Computed volume per atom and formation energy for crystals that contain sulfur

The volume per atom and formation energy given here for 12 crystals that contain sulfur are results of PBE+D3(BJ) calculations run in GPAW. The mean atomic mass is given by the composition and needs no calculation.

| crystal | structure | volume per atom (Å³) | mean atomic mass (u) | formation energy (eV/atom) |
|---|---|---|---|---|
| BiSb3Te3Se2S | Cm | 28.94 | 115 | −0.2163 |
| CdPbS2 | P-6m2 | 31.08 | 96 | −0.3795 |
| GaIn3Te2S2 | P3m1 | 29.21 | 92 | −0.4217 |
| Ga4Te2SeS | P3m1 | 26.48 | 81 | −0.4351 |
| MoSeS | C2/m | 18.53 | 69 | −0.8519 |
| Ti3V2Se8S2 | P3m1 | 19.28 | 63 | −0.9978 |
| VMoSe2S2 | P-6m2 | 17.96 | 61 | −0.8426 |
| Mo2SeS3 | P-3m1 | 17.83 | 61 | −0.9278 |
| Al4Te2SeS | P3m1 | 26.51 | 59 | −0.4804 |
| ZrTi2Se2S4 | P3m1 | 20.03 | 53 | −1.3794 |
| Mg4TeSe2S | I-42m | 26.42 | 52 | −1.1824 |
| Ag2SO4 | Fddd | 13.92 | 45 | −0.8464 |

The values of formation energy span from −0.2163 eV/atom for BiSb3Te3Se2S down to −1.3794 eV/atom for ZrTi2Se2S4. Crystals with a higher formation energy tend to have a higher mean atomic mass. Al4Te2SeS has a higher formation energy than MoSeS, −0.4804 eV/atom against −0.8519 eV/atom. Its mean atomic mass is nevertheless lower, 59 u against 69 u. Another exception concerns Ag2SO4 and Ti3V2Se8S2. The formation energy of Ag2SO4 is higher (−0.8464 eV/atom against −0.9978 eV/atom), but its mean atomic mass is lower (45 u against 63 u for Ti3V2Se8S2). The 5 crystals that contain tellurium have a mean formation energy of −0.5472 eV/atom. The others have a mean formation energy of −0.8893 eV/atom.